Computed elastic constant C44 and mean nearest-neighbour distance for crystals that contain titanium

Using SevenNet 0.13.0 at the SevenNet-0 level, we obtained the elastic constant C44 and mean nearest-neighbour distance of 12 crystals that contain titanium, as listed below.

```
crystal	structure	C44 (GPa)	mean nearest-neighbour distance (Å)
TiCu2Ag	F-43m	21	2.670
TiCu2Au	F-43m	24	2.669
Ti2CoCu	P4/mmm	40	2.580
Ti4CrFe2Pt	R3m	39	2.559
Ti2Co5NiMo2	P4/mmm	66	2.537
TiNbCo4	F-43m	64	2.500
Ti4TeO3	P-6m2	42	2.268
Hf2TiCN2	P-3m1	160	2.230
Ca2ZrTiO6	P4/mmm	72	2.146
Ca2TiNbO6	P4/mmm	54	2.139
TiNbCr2C2	P4mm	65	1.952
MgTiO3	R-3	68	1.916
```

Of all entries, Hf2TiCN2 has the highest elastic constant C44 (160 GPa) and TiCu2Ag the lowest (21 GPa). Across the table, mean nearest-neighbour distance and elastic constant C44 broadly move in opposite directions. One departure from this trend involves Ti2Co5NiMo2 and Ca2TiNbO6: although the mean nearest-neighbour distance of Ti2Co5NiMo2 is larger (2.537 Å versus 2.139 Å), its elastic constant C44, 66 GPa, is higher than that of Ca2TiNbO6, 54 GPa. In Hf2TiCN2 and TiNbCr2C2 we find one more exception: Hf2TiCN2 has the larger mean nearest-neighbour distance (2.230 Å vs. 1.952 Å), while its elastic constant C44 is higher (160 GPa vs. 65 GPa).